## Exercise: comparing densities across crystals of three elements

Here we look at 11 crystals of three elements. Their densities were calculated with SevenNet-l3i5, using SevenNet, and are collected in the table. Keep in mind that the mean atomic mass needs no calculation of this kind, since the formula alone fixes it.

```
crystal,density (g/cm³),mean atomic mass (u)
Ta3Co2Mo (Fmm2),13.79,126
NbWMo (P3m1),12.38,124
Pt3Te4Se2 (Cm),8.87,139
Mn3GaCo4 (I4/mmm),8.30,59
Ta2CuO6 (Cmmm),8.20,58
BeCd5Se6 (P-3m1),6.52,87
ZrTiC2 (R-3m),5.79,41
Sn4PbS5 (I4/mmm),5.51,84
Sr2CoH6 (Fm-3m),3.83,27
Mg2SeS (P4/mmm),3.42,40
YAl2Si2 (P-3m1),3.27,40
```

The highest density in the table is that of Ta3Co2Mo, at 13.79 g/cm³. At the other end stands YAl2Si2, with 3.27 g/cm³. If we order the crystals by density, the mean atomic mass mostly increases along the list as well. Not every pair follows this. Although Mn3GaCo4 has a higher density than BeCd5Se6 (8.30 g/cm³ against 6.52 g/cm³), its mean atomic mass is lower (59 u against 87 u). Although the atoms of BeCd5Se6 are heavier, it is the less dense of the two. The reason is that they take up more room: 22.172 Å³ per atom against 11.761 Å³ for Mn3GaCo4.